Below are 10 films that contain carbon with their ionisation energy and electron affinity. Every value comes from an LDA calculation in CP2K 2026.2. All calculations start from structures that had been relaxed with PBE.

\begin{tabular}{lrrrr}
\hline
crystal & crystal structure & film & ionisation energy (eV) & electron affinity (eV) \\
\hline
Si3SnC4(11-20) & P3m1 & 8.1 Å & 5.09 & 4.90 \\
Si3GeC2(100) & Imm2 & 9.7 Å & 5.34 & 4.83 \\
In2CS(11-20) & R3m & 5.8 Å & 4.98 & 4.67 \\
CO2(100) & P4\_12\_12 & 8.2 Å & 9.64 & 4.67 \\
VSiC2(11-20) & P3m1 & 7.8 Å & 4.67 & 4.65 \\
Si3C(11-20) & P3m1 & 3.4 Å & 4.77 & 4.63 \\
SiGe2C3(010) & Cm & 9.6 Å & 4.72 & 4.55 \\
Ge3C(11-20) & P3m1 & 7.3 Å & 4.35 & 4.23 \\
Al4TeSeC2(11-20) & – & 7 Å, Se at the surface & 5.00 & 4.13 \\
TiSiC2(10-10) & P6\_3mc & 13.8 Å & 3.56 & 3.26 \\
\hline
\end{tabular}

As a rule, though not without exceptions, a higher ionisation energy goes with a larger electron affinity in this table. The tendency does not hold for Al4TeSeC2(11-20) and VSiC2(11-20). The ionisation energy of Al4TeSeC2(11-20) is higher (5.00 eV against 4.67 eV), but its electron affinity is smaller (4.13 eV against 4.65 eV). Si3SnC4(11-20) has the largest electron affinity in the table, 4.90 eV, and TiSiC2(10-10) has the smallest, at 3.26 eV.